**Table of electron affinity, ionisation energy and minimum direct gap for a set of films with (001) faces**

Calculations with PBE+D3 in CP2K 2026.2 have now been completed for 6 films with (001) faces, and the table presents the resulting electron affinity, ionisation energy and minimum direct gap. Structural relaxation had been carried out in advance with r2SCAN, and the resulting geometries were used as given.

| crystal | crystal structure | film | electron affinity (eV) | ionisation energy (eV) | minimum direct gap (eV) |
|---|---|---|---|---|---|
| LiAgCl2(001) | – | 11 Å, Li at the surface | 3.402 | 5.45 | 3.29 |
| AgCl(001) | – | 11 Å, Ag at the surface | 4.480 | 5.60 | 2.22 |
| SiGeO4(001) | P2_1 | 7.0 Å | 5.053 | 8.01 | 2.97 |
| NaAgCl2(001) | – | 11 Å, Na at the surface | 3.016 | 4.82 | 3.16 |
| CuAgCl2(001) | – | 11 Å, Cu at the surface | 4.890 | 5.11 | 0.74 |
| CsGaS2(001) | C2/c | 5.5 Å | 1.893 | 4.77 | 2.89 |

Where the ionisation energy is higher, the electron affinity is usually larger too. The comparison of LiAgCl2(001) with CuAgCl2(001) runs against this tendency. Although the ionisation energy of LiAgCl2(001) is higher, at 5.45 eV compared with 5.11 eV, its electron affinity of 3.402 eV is smaller than the 4.890 eV of CuAgCl2(001). The values of ionisation energy are bounded by those of SiGeO4(001) and CsGaS2(001), at 8.01 eV and 4.77 eV respectively.